## Table of outward shift of the neighbours, maximum gap near the Fermi level and maximum shift of a host atom for strontium vacancies

In this experiment the outward shift of the neighbours, maximum gap near the Fermi level and maximum shift of a host atom of 11 strontium vacancies were computed with PBEsol, and the unnamed code was used for all runs. The table collects the results.

```
crystal     crystal structure                                                                 defect  mean outward shift of neighbours (Å)  max. gap near the Fermi level (eV)  max. shift of a host atom (Å)
SrCaTi2O6               I-42m                                           Sr vacancy, cell of 39 atoms                                  0.06                                 2.2                           0.11
SrTa2O6                P4/mmm                                           Sr vacancy, cell of 35 atoms                                  0.07                                 2.4                           0.08
SrTiO3                 P4/mmm  Sr vacancy, +1.5% biaxial strain in the (001) plane, cell of 29 atoms                                  0.07                                 1.9                           0.09
Sr4SnO6                  R-3c                             Sr vacancy (6-fold site), cell of 43 atoms                                  0.10                                 3.1                           0.18
SrAu2O4                I4_1/a                                           Sr vacancy, cell of 27 atoms                                  0.10                                 1.4                           0.12
Sr2HfTiO6                I4/m                                           Sr vacancy, cell of 39 atoms                                  0.11                                 2.9                           0.23
SrCaF4                 P4/mmm                                           Sr vacancy, cell of 47 atoms                                  0.12                                 6.9                           0.14
BaSrZrTiO6              F-43m                                           Sr vacancy, cell of 39 atoms                                  0.13                                 2.6                           0.13
Sr2MgB2S6                C2/m                                           Sr vacancy, cell of 32 atoms                                  0.14                                 1.8                           1.06
SrHfO3                   Pnma                                           Sr vacancy, cell of 39 atoms                                  0.20                                 4.1                           0.35
Sr3GeO5                 P-43m                                           Sr vacancy, cell of 35 atoms                                  0.25                                 2.9                           0.30
```

In most pairs of crystals, the one with the larger outward shift of the neighbours also has the larger maximum shift of a host atom. The Sr vacancy in BaSrZrTiO6 and the Sr vacancy in Sr4SnO6 go against this tendency: the Sr vacancy in BaSrZrTiO6 has the larger outward shift of the neighbours (0.13 Å against 0.10 Å), yet its maximum shift of a host atom is smaller, 0.13 Å against 0.18 Å. No crystal here exceeds the Sr vacancy in Sr2MgB2S6 in maximum shift of a host atom, which reaches 1.06 Å, and none falls below the Sr vacancy in SrTa2O6, which comes to 0.08 Å.